Table of lattice parameter a, formation energy and lattice parameter b for crystals of space group Pmmm that contain nitrogen

Each row is one of 10 crystals of space group Pmmm that contain nitrogen. The columns hold the lattice parameter a, formation energy and lattice parameter b. We calculated them in UPET with PET-MAD-S 1.6.

| crystal | a (Å) | formation energy (eV/atom) | b (Å) |
|---|---|---|---|
| YGa2InN4 | 3.2078 | -0.416 | 4.61 |
| YIn3N4 | 3.3316 | -0.458 | 4.77 |
| YGa3N4 | 3.0824 | -0.535 | 4.57 |
| YAl2InN4 | 3.1663 | -0.854 | 4.55 |
| Y3ScGa2N6 | 3.3145 | -1.251 | 4.67 |
| Y3ScIn2N6 | 3.3746 | -1.320 | 4.76 |
| YAl3N4 | 2.9896 | -1.331 | 4.44 |
| Y3ScAl2N6 | 3.2702 | -1.508 | 4.64 |
| Ti2NbN3 | 3.0358 | -1.707 | 4.30 |
| YSc5N6 | 3.2151 | -2.150 | 4.57 |

Of all crystals here, Y3ScIn2N6 has the largest lattice parameter a: 3.3746 Å. YAl3N4 has the smallest lattice parameter a: 2.9896 Å. In most cases a larger lattice parameter a goes with a larger lattice parameter b. YAl2InN4 and YGa3N4 break the pattern. YAl2InN4 has the larger lattice parameter a, at 3.1663 Å against 3.0824 Å. Its lattice parameter b, 4.55 Å, is smaller than the 4.57 Å of YGa3N4. Among the crystals that contain scandium, 4 in all, the mean lattice parameter a is 3.2936 Å. Among the others it is 3.1356 Å. Here is a group series: YAl3N4 2.9896 Å, YGa3N4 3.0824 Å, YIn3N4 3.3316 Å. Only one element is swapped, each time for the next one down. The lattice parameter a increases at each step.